**The density, elastic constant C44, elastic constant C12 and shear modulus of crystals that contain lanthanum from calculation**

We start with 8 crystals that contain lanthanum. Their density, elastic constant C44, elastic constant C12 and shear modulus were calculated with WC in SIESTA, and the table shows the results.

```
crystal              density (g/cm³)  C44 (GPa)  C12 (GPa)  shear modulus (GPa)
Li2La (cubic Laves)             3.35        6.1      15.59                 7.03
LaH2F (P6/mmm)                  3.87        0.8      28.26                18.59
LaSc3B (Pm-3m)                  4.25       25.2      33.44                33.16
LaYBe3As4 (P-6m2)               4.58       25.8      58.81                33.35
KLaTi2O6 (Fm-3m)                5.23      113.3     114.17               117.50
LaCuO2 (P6_3/mmc)               5.47       11.4      74.36                28.07
LaS (rock salt)                 5.72       24.3      25.14                44.53
LaCu2 (P6/mmm)                  7.38       31.8      87.81                26.10
```

Crystals with a higher elastic constant C12 tend to have a higher elastic constant C44 as well, although the trend is not strict. One exception is worth pointing out: LaCuO2 has a higher elastic constant C12 than LaSc3B (74.36 GPa against 33.44 GPa), but its elastic constant C44 is lower, 11.4 GPa compared with 25.2 GPa.